# Calculated minimum direct gaps for crystals that contain gallium

CP2K calculations at the PBE level gave the minimum direct gaps of the 14 crystals that contain gallium listed here. Crystal structures come from a prior relaxation with PBEsol. Mean atomic mass comes from the formula, not from the calculations.

| crystal | structure | minimum direct gap (eV) | mean atomic mass (u) |
|---|---|---|---|
| Al2Ga2InAs5 | R3m | 0.2 | 68.3 |
| LaScGaN3 | I4mm | 0.2 | 49.3 |
| Al2Ga3Sb4P | Imm2 | 0.3 | 78.1 |
| AlGaIn2N4 | R3m | 0.4 | 47.8 |
| GaInN2 | Pmmn | 0.5 | 53.1 |
| GaInN2 | Pmc2_1 | 0.6 | 53.1 |
| ScAlGaInSe6 | R3 | 0.7 | 73.0 |
| Ga2CdSe2S2 | C2 | 1.8 | 67.7 |
| YScGa2O6 | P2_1/c | 2.3 | 36.9 |
| AlGa2N3 | P6_3mc | 2.5 | 34.7 |
| Y2Al3Ga3N8 | Pm | 2.6 | 36.2 |
| Al3Ga5N8 | Cm | 2.7 | 33.9 |
| MgZnGa4O8 | F-43m | 3.0 | 35.5 |
| GaCl2 | Pnna | 3.5 | 46.9 |

As a rule, a larger minimum direct gap goes with a lower mean atomic mass in this table. One exception: ScAlGaInSe6 has a larger minimum direct gap than LaScGaN3 (0.7 eV against 0.2 eV), while its mean atomic mass is higher (73.0 u against 49.3 u). Another pair runs against the tendency: Ga2CdSe2S2 has the larger minimum direct gap (1.8 eV, against 0.4 eV for AlGaIn2N4) but the higher mean atomic mass (67.7 u, against 47.8 u). Averaged over the 5 crystals that contain indium, the minimum direct gap is 0.5 eV. The remaining crystals average 2.1 eV.